### Band gap, work function and surface energy of films with (11-20) faces that contain bismuth

Listed below are band gap, work function and surface energy of 9 films with (11-20) faces that contain bismuth. All values were calculated with PBE using GPAW.

| crystal | crystal structure | film | band gap (eV) | work function (eV) | surface energy (J/m²) |
|---|---|---|---|---|---|
| In2Bi(11-20) | P6_3/mmc | 5.5 Å | 0.0 | 4.21 | 0.3 |
| AlGaBiAs(11-20) | R3m | 6.5 Å | 0.0 | 4.59 | 0.4 |
| InAu2BiSb2(11-20) | R3m | 7.0 Å | 0.0 | 4.17 | 0.4 |
| TlBiSe2(11-20) | R-3m | 6.5 Å | 0.0 | 4.32 | 0.5 |
| TlBiS2(11-20) | R-3m | 6.2 Å | 0.0 | 4.33 | 0.5 |
| Ba2AgAuBi2(11-20) | P-6m2 | 7.5 Å | 0.0 | 3.56 | 0.6 |
| MnBi(11-20) | NiAs type | 4.3 Å | 0.0 | 4.18 | 0.6 |
| NiPdBi2(11-20) | P-3m1 | 8.5 Å | 0.0 | 4.32 | 0.7 |
| NiPdBiSb(11-20) | P3m1 | 6.2 Å | 0.0 | 4.45 | 0.8 |

NiPdBiSb(11-20) has the highest surface energy in the table, 0.8 J/m². The lowest belongs to In2Bi(11-20), with 0.3 J/m². Across these crystals, surface energy and work function appear unrelated.